Crystals that contain copper: density and mean nearest-neighbour distance

For 15 crystals that contain copper, we calculated the density and mean nearest-neighbour distance with PET-OMAD-S in UPET 0.3.1, and the results are collected in the table below. Mean atomic masses were taken from the formulas and are not results of the calculations.

| crystal | structure | density (g/cm³) | mean atomic mass (u) | mean nearest-neighbour distance (Å) |
|---|---|---|---|---|
| Cu2Au3Sn | P1 | 14.30 | 139 | 2.6315 |
| Cu2Au | cubic Laves | 13.68 | 108 | 2.5430 |
| CuIrMo2 | Pmm2 | 13.28 | 112 | 2.6745 |
| GaCu3N | Pm-3m | 7.58 | 55 | 2.1212 |
| CuHg3S4 | Pmm2 | 7.25 | 99 | 2.3890 |
| Mg3Cu2Ag3 | C222 | 6.82 | 65 | 2.7434 |
| LiCu5 | P6/mmm | 6.76 | 54 | 2.4686 |
| TiCu | Amm2 | 6.68 | 56 | 2.5970 |
| Cu2HgSnTeSeS2 | Cm | 6.30 | 90 | 2.3933 |
| BaCuSeF | P4/nmm | 6.29 | 75 | 2.5538 |
| AlCu | P2_13 | 5.67 | 45 | 2.4695 |
| Cu2ClF | P4/mmm | 5.58 | 45 | 2.2130 |
| AlCuSe2 | R3m | 4.81 | 62 | 2.3652 |
| Li2CuAgS2 | P-6m2 | 4.41 | 42 | 2.5082 |
| CuAgB2H8 | P3m1 | 3.10 | 17 | 1.3397 |

Among the crystals listed, the highest density is found for Cu2Au3Sn, at 14.30 g/cm³, while CuAgB2H8 has the lowest, at 3.10 g/cm³. There is a clear tendency for the density to be higher in crystals whose mean atomic mass is higher. For Cu2HgSnTeSeS2 and GaCu3N, the trend does not hold: the mean atomic mass is 90 u for Cu2HgSnTeSeS2 and 55 u for GaCu3N, whereas the density is 6.30 g/cm³ and 7.58 g/cm³, respectively, so the density of Cu2HgSnTeSeS2 is lower. Despite heavier atoms, Cu2HgSnTeSeS2 falls below GaCu3N in density. Each atom of Cu2HgSnTeSeS2 occupies 23.6 Å³, compared with 12.0 Å³ in GaCu3N, and since density is mean atomic mass over volume per atom, this larger volume decides the comparison. Averaged over the 3 crystals that contain silver, the density is 4.78 g/cm³. The remaining ones average 8.18 g/cm³.